**Work function and surface energy of films with (110) faces that contain molybdenum**

The following table covers 10 films with (110) faces that contain molybdenum and gives their work function and surface energy as calculated with r2SCAN in the unnamed code.

\begin{tabular}{lrrrr}
\hline
crystal & crystal structure & film & work function (eV) & surface energy (J/m²) \\
\hline
Ru2Mo(110) & C2/m & 5.2 Å & 4.5 & 3.1 \\
Mo(110) & bcc & 8.9 Å & 4.7 & 3.1 \\
Ta5W4Mo(110) & P4/mmm & 9.1 Å & 4.8 & 3.0 \\
Ta4WMo5(110) & P4/mmm & 4.5 Å & 4.6 & 3.0 \\
Nb4WMo5(110) & P4/mmm & 4.5 Å & 4.4 & 2.9 \\
Ta5CoMo4(110) & P4/mmm & 6.8 Å & 4.8 & 2.8 \\
TaNb4Mo5(110) & P4/mmm & 4.5 Å & 4.4 & 2.8 \\
TiNb2Mo3(110) & P4/mmm & 6.7 Å & 4.7 & 2.6 \\
TaMoN(110) & P4/nmm & 8.7 Å & 3.7 & 2.6 \\
MoAs2(110) & C2/m & 9.1 Å & 4.8 & 1.1 \\
\hline
\end{tabular}

These results do not tie the work function to the surface energy in any consistent way.